Density, maximum zone-centre phonon frequency without LO shift and minimum optical phonon frequency for crystals of space group Amm2 that contain chlorine: calculated values

The table below gives the density, maximum zone-centre phonon frequency without LO shift and minimum optical phonon frequency of 7 crystals of space group Amm2 that contain chlorine, as calculated with PET-OMAD-S in UPET 0.3.1.

```
crystal      density (g/cm³)  max. phonon at Γ, no LO shift (cm⁻¹)  min. optical phonon at Γ (cm⁻¹)
K5PS4Cl2               1.962                                 533.9                               45
GeSnSbCl               5.993                                 161.6                               42
NaLiCl2                2.057                                 384.1                               39
Cs2HgGeCl6             4.267                                 218.7                               35
NaAgCl2                3.801                                 209.6                               29
Sr2Zr2P3Cl3            3.892                                 400.0                              −51
NaCuCl2                3.399                                 259.3                              −92
```

Where the density is higher, the maximum zone-centre phonon frequency without LO shift is mostly lower. This does not hold for Sr2Zr2P3Cl3 and NaCuCl2. The density of Sr2Zr2P3Cl3 is higher (3.892 g/cm³ against 3.399 g/cm³), but its maximum zone-centre phonon frequency without LO shift is higher, at 400.0 cm⁻¹ against 259.3 cm⁻¹. Of all crystals listed, K5PS4Cl2 has the highest maximum zone-centre phonon frequency without LO shift, at 533.9 cm⁻¹, and GeSnSbCl the lowest, at 161.6 cm⁻¹.

Where a phonon frequency is listed as negative in the table, an imaginary frequency is meant. The structure in question is therefore not stable in this form.